**Calculated formation energies of crystals of space group P-4m2 that contain oxygen**

Calculated values of formation energies for 13 crystals of space group P-4m2 that contain oxygen follow. Method: PBEsol. Program: ABINIT. Mean atomic masses follow from the formulas, not from the calculations.

```
crystal,mean atomic mass (u),formation energy (eV/atom)
Zr3HfO8,48,-3.5250
Zr3TiO8,37,-3.3506
HfTiO4,48,-3.2675
ZrTiO4,34,-3.2166
YNbO4,41,-3.0394
LuNbO4,55,-3.0308
Lu2TaNbSi4O16,41,-3.0191
ZrSi3O8,25,-2.9104
HfSiO4,45,-2.7319
Li4Ti2SiGeO10,21,-2.5936
Si3GeO8,24,-2.5125
HfGeO4,53,-2.4348
Cs2K3CuTeO2,67,-1.0487
```

Cs2K3CuTeO2 has the highest formation energy in the table (-1.0487 eV/atom), Zr3HfO8 the lowest formation energy (-3.5250 eV/atom). Across these crystals, mean atomic mass and formation energy vary without a clear connection.